The following table contains the Poisson's ratio, Debye temperature and volume per atom of 12 crystals that contain molybdenum. All values are calculated, using SevenNet-l3i5 in SevenNet.

```
crystal	Poisson's ratio	elastic Debye temperature (K)	volume per atom (Å³)
Mo2SiC (P-6m2)	0.314	471.00	12.728
HfMo2C3 (P-3m1)	0.324	527.35	11.081
TiMoSi2 (Pmn2_1)	0.335	454.42	14.559
VMoC (P3m1)	0.341	458.14	11.900
TiCo6Mo (P-6m2)	0.372	382.16	11.519
NbMoN (P3m1)	0.379	368.80	13.047
HfMoCN (R3m)	0.379	420.57	11.229
ZrMoN2 (P-3m1)	0.380	499.06	11.412
NbWMo2 (P2/m)	0.396	285.40	16.503
MoN (wurtzite)	0.413	363.66	12.050
Co2NiMoSi8 (R3m)	0.413	347.11	13.535
HfTiMo2 (P2/m)	0.423	212.54	17.367
```

Of the crystals in the table, HfTiMo2 has the largest volume per atom (17.367 Å³) and HfMo2C3 the smallest (11.081 Å³). On the whole, the volume per atom is smaller where the Debye temperature is higher, though the tendency is not strict. The tendency does not hold for TiMoSi2 and MoN. Although the Debye temperature of TiMoSi2 is higher (454.42 K, compared with 363.66 K), its volume per atom of 14.559 Å³ is larger than the 12.050 Å³ of MoN. For the 4 entries that contain carbon, the volume per atom averages 11.735 Å³. The remaining entries average 13.749 Å³.